Listed here are 11 crystals with the cubic perovskite structure with their Poisson's ratio, transverse speed of sound and lattice parameter a. All values were calculated with MACE-MPA-0 in MACE 0.3.16.

| crystal | Poisson's ratio | transverse speed of sound (km/s) | a (Å) |
|---|---|---|---|
| CsPbBr3 | 0.331 | 1.34 | 6.013 |
| CsPbCl3 | 0.300 | 1.59 | 5.752 |
| CsHgCl3 | 0.333 | 1.56 | 5.406 |
| CsGaCl3 | 0.324 | 1.88 | 5.230 |
| BaHfS3 | 0.272 | 2.60 | 4.994 |
| BaTiS3 | 0.283 | 2.83 | 4.821 |
| RbVF3 | 0.248 | 3.12 | 4.269 |
| InPbO3 | 0.325 | 2.10 | 4.207 |
| CsNbO3 | 0.242 | 4.01 | 4.180 |
| ZrCdO3 | 0.370 | 2.78 | 4.154 |
| ScInO3 | 0.323 | 3.10 | 4.094 |

Of all entries, ZrCdO3 has the highest Poisson's ratio (0.370) and CsNbO3 the lowest (0.242). In general, a higher transverse speed of sound goes with a lower Poisson's ratio in this table, though not in every case. For ZrCdO3 and CsPbCl3, the tendency is reversed. Although ZrCdO3 has the higher transverse speed of sound (2.78 km/s against 1.59 km/s), its Poisson's ratio of 0.370 is higher than that of CsPbCl3, 0.300. With almost equal transverse speed of sound, 2.83 km/s for BaTiS3 and 2.78 km/s for ZrCdO3, the two differ clearly in Poisson's ratio: 0.283 against 0.370.